Crystals of space group R32 that contain oxygen: calculated volume per atom, band gap, lattice parameter c and density

The table lists the volume per atom, band gap, lattice parameter c and density of 6 crystals of space group R32 that contain oxygen, as calculated with r2SCAN+rVV10 in VASP 6.6.1.

```
crystal,volume per atom (Å³),band gap (eV),c (Å),density (g/cm³)
SrSc2B2O7,16.49,4.767,26.1238,2.61
SrAl2B2O7,13.88,5.133,24.0177,2.74
BaSc2B2O7,17.65,4.464,26.5318,2.83
BaAl2B2O7,14.77,5.115,24.3593,3.04
Sc2PbB2O7,16.59,4.530,26.0372,3.59
Al2PbB2O7,13.97,5.009,24.0452,3.91
```

On the whole, a larger volume per atom goes together with a larger lattice parameter c in this table. The tendency does not hold for every pair. For Sc2PbB2O7, the volume per atom is larger than for SrSc2B2O7 (16.59 Å³ and 16.49 Å³), but the lattice parameter c is smaller (26.0372 Å and 26.1238 Å). The lattice parameter c ranges from 24.0177 Å for SrAl2B2O7 to 26.5318 Å for BaSc2B2O7. For the 3 crystals that contain scandium, the lattice parameter c averages 26.2309 Å. The other crystals average 24.1407 Å.